Overview of density and volume per atom in crystals of two elements

For 14 crystals of two elements, the table gives the density and volume per atom calculated with PBEsol in VASP 6.6.1. The mean atomic mass is not a calculated result but follows from the formula.

| crystal | structure | density (g/cm³) | mean atomic mass (u) | volume per atom (Å³) |
|---|---|---|---|---|
| Rb3Sr | Cu3Au type | 1.89 | 86.0 | 75.4 |
| BaBe | WC type | 3.52 | 73.2 | 34.5 |
| YTe | rock salt | 6.39 | 108.3 | 28.1 |
| SnSe2 | I4_1/amd | 5.46 | 92.2 | 28.1 |
| CaCl2 | fluorite | 2.53 | 37.0 | 24.3 |
| NbSb2 | C2/m | 8.40 | 112.1 | 22.2 |
| Ga2S3 | Cc | 3.68 | 47.1 | 21.3 |
| PdSb | rock salt | 9.29 | 114.1 | 20.4 |
| InP4 | P1 | 4.02 | 47.7 | 19.7 |
| PdSn | Pnma | 9.85 | 112.6 | 19.0 |
| Si3Br | P4/mmm | 3.94 | 41.0 | 17.3 |
| MgSi | P4/mmm | 2.57 | 26.2 | 16.9 |
| Ni5Si7 | P-43m | 5.32 | 40.8 | 12.8 |
| BN | P6_3mc | 3.51 | 12.4 | 5.9 |

- Mean atomic mass and density tend to rise together here: a higher density mostly comes with a higher mean atomic mass.
- Ni5Si7 and Rb3Sr go against this tendency. The density of Ni5Si7 is higher (5.32 g/cm³ against 1.89 g/cm³), but its mean atomic mass is lower (40.8 u against 86.0 u).
- Rb3Sr has heavier atoms than Ni5Si7, yet it is less dense. The reason is the volume per atom, 75.4 Å³ for Rb3Sr against 12.8 Å³ for Ni5Si7, since density equals mean atomic mass over volume per atom.
- BaBe and BN have nearly the same density (3.52 g/cm³ and 3.51 g/cm³) but clearly different mean atomic mass, 73.2 u against 12.4 u.
- Of all entries, PdSn has the highest density, at 9.85 g/cm³, and Rb3Sr the lowest, at 1.89 g/cm³.